Effective electron mass and minimum direct gap of crystals of space group C2/m that contain nitrogen

Calculations with PBEsol in VASP gave the effective electron mass and minimum direct gap of 16 crystals of space group C2/m that contain nitrogen, which are listed in the table.

| crystal | electron mass (mₑ) | minimum direct gap (eV) |
|---|---|---|
| YSc3Al2N6 | 0.21 | 0.4 |
| ScIn2BN4 | 0.13 | 0.4 |
| Mg2N2O7 | 0.68 | 0.5 |
| Bi4BrNO4 | 0.26 | 0.5 |
| HfSiGe4N8 | 0.22 | 1.0 |
| YSc2Al2N5 | 0.31 | 1.1 |
| Sc4GaN5 | 0.28 | 1.2 |
| ScGaIn2N4 | 0.13 | 1.3 |
| Sc4InN5 | 0.40 | 1.3 |
| Cd3SiGe2N6 | 0.14 | 1.3 |
| TaAlN2O | 0.47 | 1.4 |
| ScGa2In3N6 | 0.14 | 1.5 |
| ScAlIn2N4 | 0.19 | 1.8 |
| Sc2Al2InN5 | 0.55 | 1.9 |
| YAl2GaN4 | 0.44 | 2.0 |
| ScAl2In3N6 | 0.20 | 2.2 |

Across these crystals, the minimum direct gap and the effective electron mass varied without any clear relation to each other. Of the crystals in the table, 3 contain oxygen. Their mean effective electron mass was 0.47 mₑ, against 0.26 mₑ for the others.